Comparison of crystals of three elements by calculated Young's modulus, band gap, maximum zone-centre phonon frequency without LO shift and formation energy

The table collects the calculated Young's modulus, band gap, maximum zone-centre phonon frequency without LO shift and formation energy of 11 crystals of three elements, obtained with PBE+D3(BJ) as implemented in the unnamed code. It is generally found that PBE+D3(BJ) gives band gaps smaller than those measured.

| crystal | Young's modulus (GPa) | band gap (eV) | max. phonon at Γ, no LO shift (cm⁻¹) | formation energy (eV/atom) |
|---|---|---|---|---|
| Au2IBr (Amm2) | 24 | 0.0 | 192.82 | -0.123 |
| Ge2Se3S (P3m1) | 52 | 0.0 | 347.17 | -0.194 |
| Bi3Te2O (P-3m1) | 42 | 0.0 | 283.59 | -0.324 |
| Au2IF (Amm2) | 21 | 0.0 | 257.84 | -0.333 |
| HfPt2Se6 (C2/m) | 62 | 0.2 | 230.06 | -0.640 |
| NbSnS4 (P2/m) | 64 | 0.0 | 330.32 | -0.767 |
| TiPtS4 (P2/m) | 71 | 0.3 | 340.58 | -0.862 |
| ZrPtS4 (P2/c) | 49 | 0.9 | 340.21 | -0.983 |
| SnSb2O6 (R3) | 46 | 1.4 | 682.38 | -1.242 |
| ScVCl8 (P2) | 14 | 0.6 | 440.95 | -1.511 |
| ZrHfCl8 (P2) | 16 | 3.6 | 391.40 | -1.943 |

In most cases, the formation energy is lower where the band gap is larger. Counter to the trend, HfPt2Se6 shows a formation energy of -0.640 eV/atom, which is higher than the -0.767 eV/atom found for NbSnS4, even though HfPt2Se6 has the larger band gap (0.2 eV against 0.0 eV).